The following table collects calculated band gaps for 8 crystals with the wurtzite structure. We obtain them with PW91 in FLEUR. PBEsol provides the relaxed crystal structures that these calculations start from. The calculations do not produce the mean atomic mass. It follows from the formula.

| crystal | band gap (eV) | mean atomic mass (u) |
|---|---|---|
| MgSe | 2.649 | 52 |
| CdS | 1.186 | 72 |
| InN | 0.000 | 64 |
| InAs | 0.000 | 95 |
| InSb | 0.000 | 118 |
| GaN | 1.952 | 42 |
| ZnSe | 1.362 | 72 |
| ZnS | 2.259 | 49 |

When we move to crystals whose band gap is larger, the mean atomic mass mostly becomes lower. The tendency does not hold for MgSe and GaN. Although MgSe has a larger band gap (2.649 eV against 1.952 eV), its mean atomic mass is higher than that of GaN (52 u against 42 u). The band gaps here come from PW91, which usually gives smaller values than measurements do.